### Table of densities of states near the Fermi level for crystals that contain tantalum

For 12 crystals that contain tantalum, the table gives the densities of states near the Fermi level as we calculate them with LDA, using Quantum ESPRESSO. A relaxation with PBEsol provides the crystal structures for these calculations. The column of mean atomic masses needs no calculation, since the formula fixes it.

```
crystal    structure  mean atomic mass (u)  DOS within 0.2 eV of the Fermi level (states/eV per atom)
TaW2B6        P6/mmm                  68.2                                                      0.455
TaNbN2      I4_1/amd                  75.5                                                      0.424
Ta6AgAu         Pm-3                 173.8                                                      1.383
TaMo2B6       P6/mmm                  48.6                                                      0.486
Ta2NbC3        P-3m1                  81.8                                                      0.320
Ta3Nb2N5       P-6m2                  79.9                                                      0.081
TiTaPb2O6     P4/mmm                  73.9                                                      0.294
TiTaSi2         R-3m                  71.2                                                      0.611
TaW3           Pm-3n                 183.1                                                      0.670
TaW2Mo3           Pm                 139.4                                                      0.459
TaO2          rutile                  71.0                                                      0.396
TaSiC2           R3m                  58.3                                                      0.389
```

We find no clear link between density of states near the Fermi level and mean atomic mass here. The density of states near the Fermi level is highest for Ta6AgAu, at 1.383 states/eV per atom, and lowest for Ta3Nb2N5, at 0.081 states/eV per atom. We find nearly the same density of states near the Fermi level for TaW2B6 and TaW2Mo3, 0.455 states/eV per atom and 0.459 states/eV per atom, while their values of mean atomic mass, 68.2 u and 139.4 u, differ clearly.